## Crystals of space group R3m, calculated Young's modulus and minimum optical phonon frequency

For 14 crystals of space group R3m, Young's modulus and minimum optical phonon frequency were calculated with PBE+D3(BJ) using VASP 6.6.1 and are tabulated below.

| crystal | Young's modulus (GPa) | min. optical phonon at Γ (cm⁻¹) |
|---|---|---|
| MoS2 | 111.4 | 286.3 |
| MoTeS | 99.0 | 161.2 |
| MoAsF | 79.0 | 185.1 |
| SbAsSe3 | 70.4 | 57.3 |
| BiSbSe3 | 63.1 | 48.8 |
| ScSbSe3 | 62.8 | 58.2 |
| Al2SeS | 48.8 | 73.7 |
| NbSbN2Cl2 | 44.7 | 84.4 |
| InS | 43.3 | 47.0 |
| LaYGeI2 | 39.5 | 56.4 |
| LuTlPI | 37.6 | 47.6 |
| Al2PBr | 31.5 | 49.3 |
| Mg2PBr | 30.2 | 55.8 |
| In2PBr | 23.1 | 19.9 |

Of all entries, MoS2 has the highest Young's modulus and In2PBr the lowest Young's modulus, at 111.4 GPa and 23.1 GPa. In most cases a crystal with a higher Young's modulus also has a higher minimum optical phonon frequency.

InS is an exception: its Young's modulus is higher than that of Mg2PBr (43.3 GPa against 30.2 GPa), yet its minimum optical phonon frequency is lower (47.0 cm⁻¹ against 55.8 cm⁻¹). Likewise, SbAsSe3 has a higher Young's modulus than NbSbN2Cl2 (70.4 GPa against 44.7 GPa), and its minimum optical phonon frequency (57.3 cm⁻¹) is nonetheless lower than that of NbSbN2Cl2 (84.4 cm⁻¹). Averaged over the 3 crystals that contain molybdenum, the Young's modulus is 96.5 GPa. Over the others it is 45.0 GPa.